The table below lists the minimum optical phonon frequency, effective hole mass, minimum direct gap and maximum zone-centre phonon frequency without LO shift of 8 crystals of space group I4/mmm, all calculated with PBEsol in VASP 6.6.1.

| crystal | min. optical phonon at Γ (cm⁻¹) | hole mass (mₑ) | minimum direct gap (eV) | max. phonon at Γ, no LO shift (cm⁻¹) |
|---|---|---|---|---|
| Cs3I2Br | 16.0 | 1.129 | 3.9 | 73.40 |
| Ag5BrCl4 | 12.4 | 0.489 | 2.2 | 193.63 |
| Sr3SeO2 | −103.9 | 0.407 | 2.2 | 340.73 |
| NaBrF | 54.8 | 1.144 | 1.1 | 343.75 |
| Ca4P2O | 102.0 | 0.507 | 1.4 | 462.56 |
| Y2InN3 | 103.2 | 0.367 | 0.7 | 561.03 |
| Y2In3N5 | 84.2 | 0.620 | 0.7 | 590.20 |
| SrO2 | 40.8 | 2.348 | 2.8 | 936.35 |

Crystals with a higher minimum optical phonon frequency tend to have a smaller minimum direct gap, though this is not a strict rule. The tendency does not hold for Cs3I2Br and Sr3SeO2. The minimum optical phonon frequency of Cs3I2Br is higher, 16.0 cm⁻¹ compared with −103.9 cm⁻¹, but its minimum direct gap, 3.9 eV, is larger than that of Sr3SeO2, 2.2 eV. In the phonon table, a negative frequency stands for an imaginary one. Where one appears, the structure is not stable in this form.